# Table of shear modulus and bulk modulus, crystals of three elements

Listed: shear modulus and bulk modulus of 17 crystals of three elements. All values were calculated with PET-OMAD-S+D3(BJ) in UPET.

| crystal | shear modulus (GPa) | bulk modulus (GPa) |
|---|---|---|
| B4AsN3 (P-43m) | 214.69 | 272 |
| Ta3SbO10 (Pm) | 64.47 | 204 |
| YSc2N3 (C2/m) | 149.12 | 194 |
| Al4AsP3 (P-43m) | 39.99 | 83 |
| AlB2Sb3 (C222_1) | 48.56 | 83 |
| WMo3S8 (Imm2) | 52.07 | 82 |
| Al4As3P (P-43m) | 37.05 | 77 |
| Cu2BrCl (P-4m2) | 9.49 | 65 |
| GaInAs2 (Pmn2_1) | 29.15 | 63 |
| In5SbP4 (R3m) | 19.80 | 63 |
| Al2SbAs (Ima2) | 31.61 | 62 |
| AlIO (Pmmn) | 30.80 | 53 |
| GaInSb2 (Ima2) | 23.11 | 50 |
| InSb3S6 (R3m) | 23.07 | 48 |
| Zn2PBr (R3m) | 17.75 | 44 |
| CrTeO6 (Pm) | 19.54 | 39 |
| HfSnCl8 (P2) | 7.87 | 13 |

- Of all entries, the shear modulus is highest for B4AsN3, at 214.69 GPa, and lowest for HfSnCl8, at 7.87 GPa.
- The shear modulus and the bulk modulus tend to increase together.
- GaInSb2 and Cu2BrCl run against this. GaInSb2 has the higher shear modulus (23.11 GPa against 9.49 GPa), but its bulk modulus, 50 GPa, is lower than the 65 GPa of Cu2BrCl.
- The tendency is also not followed by AlIO when compared with In5SbP4. Although a higher shear modulus is recorded for AlIO (30.80 GPa, against 19.80 GPa for In5SbP4), its bulk modulus of 53 GPa is lower than that of In5SbP4, which is 63 GPa.